**Films with (001) faces that contain oxygen compared by surface energy and mean nearest-neighbour distance**

The table below lists the surface energy and mean nearest-neighbour distance of 9 films with (001) faces that contain oxygen, as calculated with SevenNet-l3i5 in SevenNet.

```
crystal       crystal structure    film  surface energy (J/m²)  mean nearest-neighbour distance (Å)
ZrHfO4(001)                P2_1  10.5 Å                  2.166                                2.051
SiO2(001)              P4_12_12   8.9 Å                  1.910                                1.597
GeO2(001)              P4_32_12   5.5 Å                  1.389                                1.712
SrHfO3(001)                Pnma   8.6 Å                  1.218                                2.119
TaNO(001)                P2_1/c   5.1 Å                  1.183                                1.925
HfSiO4(001)              P2_1/c   5.0 Å                  0.989                                1.770
SnO2(001)                 Fd-3m   4.5 Å                  0.781                                2.069
Sr2AgO4(001)             I4/mmm  18.7 Å                  0.555                                2.179
SrO(001)              rock salt  10.3 Å                  0.519                                2.527
```

Crystals with a larger mean nearest-neighbour distance mostly have a lower surface energy. Not every pair fits, however. For ZrHfO4(001) and GeO2(001) the mean nearest-neighbour distance is 2.051 Å and 1.712 Å, and the surface energy is 2.166 J/m² and 1.389 J/m², so the larger mean nearest-neighbour distance here goes with the higher surface energy. SrHfO3(001) and HfSiO4(001) also run against the tendency. Although the mean nearest-neighbour distance of SrHfO3(001) is larger (2.119 Å, compared with 1.770 Å for HfSiO4(001)), its surface energy is higher, at 1.218 J/m² as opposed to 0.989 J/m². ZrHfO4(001) and SnO2(001) have nearly the same mean nearest-neighbour distance (2.051 Å and 2.069 Å), but clearly different surface energy (2.166 J/m² and 0.781 J/m²). The surface energy ranges from 0.519 J/m² for SrO(001) to 2.166 J/m² for ZrHfO4(001).